**Zinc-doped crystals: substitution energy, change in volume per atom and distance to the site's neighbours**

We calculated the substitution energy, change in volume per atom and distance to the site's neighbours of 19 zinc-doped crystals with PBEsol, using VASP, and collect the values below.

| crystal | crystal structure | defect | substitution energy (eV) | change in volume (%) | mean distance to neighbours (Å) |
|---|---|---|---|---|---|
| CaMg3 | Fm-3m | Zn-doped, cell of 32 atoms | 0.25 | -1.7 | 3.10 |
| Mg4GaBi | R-3m | Zn-doped, cell of 24 atoms | 0.37 | -1.2 | 3.05 |
| CaHgBi | half-Heusler | Zn-doped, cell of 24 atoms | 0.24 | -1.3 | 2.99 |
| Nb3Al | Pm-3n | Zn-doped, cell of 32 atoms | 0.77 | -0.2 | 2.88 |
| Ag | hcp | Zn-doped, cell of 36 atoms | -0.28 | -0.5 | 2.84 |
| Zr2Ga | I4/mcm | Zn-doped, cell of 24 atoms | 1.09 | -0.2 | 2.82 |
| V3Al | Pm-3n | Zn-doped, cell of 32 atoms | 0.61 | -0.4 | 2.66 |
| WSi2 | Immm | Zn-doped, −0.5% biaxial strain in the (100) plane, cell of 27 atoms | 1.25 | 0.2 | 2.62 |
| Ga4InSb5 | Cm | Zn-doped, cell of 30 atoms | 0.32 | -0.7 | 2.61 |
| In3Bi3S8 | R-3m | Zn-doped, cell of 28 atoms | -0.12 | -2.4 | 2.58 |
| Ag5IO6 | R-3c | Zn-doped, cell of 24 atoms | -1.79 | -1.5 | 2.54 |
| NbPt4MoSi6 | Pm | Zn-doped, cell of 24 atoms | 1.75 | -0.1 | 2.54 |
| LaAlSi | I4_1md | Zn-doped, cell of 30 atoms | 0.88 | 0.7 | 2.44 |
| Li3AlGa2O6 | C2/m | Zn-doped, cell of 48 atoms | 4.45 | 2.7 | 2.15 |
| Li5NbO5 | C2/m | Zn-doped, cell of 33 atoms | 3.19 | 1.7 | 2.10 |
| GaInCu2O4 | P-3m1 | Zn-doped, cell of 32 atoms | 0.65 | -2.5 | 2.09 |
| Al3Ga2InN6 | P3m1 | Zn-doped, cell of 36 atoms | 4.15 | 0.6 | 2.04 |
| Ga4PN3 | P3m1 | Zn-doped, cell of 32 atoms | 0.03 | -0.5 | 2.04 |
| KMgF3 | cubic perovskite | Zn-doped, cell of 35 atoms | 3.80 | 0.8 | 2.03 |

In most pairs of crystals, the one with the higher substitution energy also has the larger change in volume per atom. Compare Zn-doped GaInCu2O4 and Zn-doped Ag: the substitution energy is 0.65 eV for Zn-doped GaInCu2O4 and -0.28 eV for Zn-doped Ag, while the change in volume per atom is -2.5 % and -0.5 %. Against the tendency, the change in volume per atom of Zn-doped GaInCu2O4 is smaller. Defect energies are given for neutral defects, with atoms exchanged with the pure elements.